## Films with (110) faces compared by mean nearest-neighbour distance, surface energy and electron affinity

Below you'll find mean nearest-neighbour distance, surface energy and electron affinity for 18 films with (110) faces. These are calculated values (r2SCAN, run in VASP).

| crystal | crystal structure | film | mean nearest-neighbour distance (Å) | surface energy (J/m²) | electron affinity (eV) |
|---|---|---|---|---|---|
| Cs2PtBr6(110) | Fm-3m | 7.8 Å | 2.757 | 0.1 | 4.780 |
| Na3BrCl2(110) | I4/mmm | 5.7 Å | 2.776 | 0.2 | 1.356 |
| CsCl(110) | CsCl type | 14.1 Å | 3.554 | 0.2 | 0.521 |
| CdSe(110) | zinc blende | 8.7 Å | 2.605 | 0.4 | 4.224 |
| CdS(110) | zinc blende | 12.4 Å | 2.503 | 0.5 | 4.339 |
| CdGeAs2(110) | I-42d | 6.4 Å | 2.454 | 0.6 | 4.671 |
| ZnF2(110) | rutile | 10.2 Å | 1.984 | 0.6 | 4.631 |
| AlAs(110) | zinc blende | 14.1 Å | 2.440 | 0.9 | 4.399 |
| LaSO(110) | Cmce | 8.0 Å | 2.197 | 1.0 | 1.625 |
| TiO2(110) | rutile | 9.8 Å | 1.890 | 1.0 | 5.971 |
| TaAlO4(110) | I4_1md | 9.2 Å | 1.868 | 1.3 | 4.749 |
| PaYO4(110) | I4_1/amd | 5.7 Å | 2.175 | 1.5 | 1.486 |
| InN(110) | zinc blende | 12.5 Å | 2.133 | 1.5 | 4.830 |
| LiInO2(110) | I4_1/amd | 6.1 Å | 1.938 | 1.6 | 3.565 |
| BAs(110) | zinc blende | 8.4 Å | 2.035 | 1.6 | 4.705 |
| ZrCoSb(110) | half-Heusler | 10.8 Å | 2.535 | 1.9 | 3.893 |
| BP(110) | zinc blende | 20.8 Å | 1.946 | 2.1 | 5.061 |
| AlN(110) | zinc blende | 20.1 Å | 1.868 | 2.5 | 2.510 |

Crystals with a higher surface energy mostly have a smaller mean nearest-neighbour distance, though not in every case. One exception is ZrCoSb(110) compared with ZnF2(110): the surface energy of ZrCoSb(110) is higher (1.9 J/m² against 0.6 J/m²), but its mean nearest-neighbour distance is larger, at 2.535 Å against 1.984 Å. BAs(110) and TiO2(110) are another exception: BAs(110) has the higher surface energy (1.6 J/m² against 1.0 J/m²), but its mean nearest-neighbour distance is larger (2.035 Å against 1.890 Å).